**Notes on volume per atom, minimum direct gap and effective electron mass of crystals of two elements**

Below are the volume per atom, minimum direct gap and effective electron mass for 8 crystals of two elements. All values are my own calculations, done with PBEsol in VASP.

```
crystal     structure  volume per atom (Å³)  minimum direct gap (eV)  electron mass (mₑ)
CO2              Fddd                  8.13                      5.4               0.595
Y2O3             Ia-3                 14.64                      4.1               0.518
Al2O3            Ia-3                  8.84                      5.3               0.378
Li3Sb           Fm-3m                 17.10                      2.5               0.369
GeC          wurtzite                 11.87                      2.9               0.332
Ge7C5              R3                 13.58                      0.7               0.330
Mg2C     antifluorite                 13.30                      1.5               0.257
AuCl         I4_1/amd                 24.59                      1.4               0.167
```

On the whole, the minimum direct gap is smaller where the volume per atom is larger. Y2O3 and Mg2C go against this. Y2O3 has the larger volume per atom of the two, 14.64 Å³ compared with 13.30 Å³, but its minimum direct gap, 4.1 eV, is larger than the 1.5 eV of Mg2C. Mean volume per atom: 10.54 Å³ for the 3 crystals that contain oxygen, 16.09 Å³ for the others. The volume per atom ranges from 8.13 Å³ for CO2 to 24.59 Å³ for AuCl.